Table of band gap, electron affinity and ionisation energy for films that contain oxygen

The table below lists the band gap, electron affinity and ionisation energy of 14 films that contain oxygen, as calculated with HSE06 in the unnamed plane-wave code. The calculations use structures that had previously been relaxed with PBEsol.

```
crystal	crystal structure	film	band gap (eV)	electron affinity (eV)	ionisation energy (eV)
Sc2O3(0001)	P-3m1	22.2 Å	5.373	2.531	7.9
LiGeBO4(100)	I-4	6.8 Å	4.296	2.671	7.0
MgTaNbO6(101)	P-42_1m	8.4 Å	4.238	4.631	8.9
TiO2(001)	Pnma	18.0 Å	4.232	3.355	7.6
Cd2H2BrClO2(11-20)	P3m1	5.5 Å	4.186	3.704	7.9
SrTiO3(100)	I4/mcm	11.0 Å	4.069	3.214	7.3
Ba3Sc2O6(101)	I4/mmm	12.1 Å	3.950	1.078	5.0
Gd2O3(11-20)	P-3m1	7.4 Å	3.679	1.263	4.9
Mg2ZnO3(11-20)	P-3m1	6.0 Å	2.835	2.805	5.6
Ti2SeO3(001)	–	9 Å, Se at the surface	2.710	4.625	7.3
MoO2(111)	–	8 Å, O at the surface	2.399	3.589	6.0
LaBiO4(001)	–	10 Å, O at the surface	1.918	4.835	6.8
ScIn2Cu3O6(010)	C2/m	14.8 Å	1.732	3.058	4.8
Ca4As2O(100)	I4/mmm	4.5 Å	1.462	1.946	3.4
```

- As the ionisation energy increases, the band gap mostly increases too.
- An exception is LaBiO4(001). Its ionisation energy of 6.8 eV exceeds the 4.9 eV of Gd2O3(11-20), but its band gap, 1.918 eV, is smaller than that of Gd2O3(11-20), 3.679 eV.
- The highest ionisation energy is found for MgTaNbO6(101) and the lowest for Ca4As2O(100).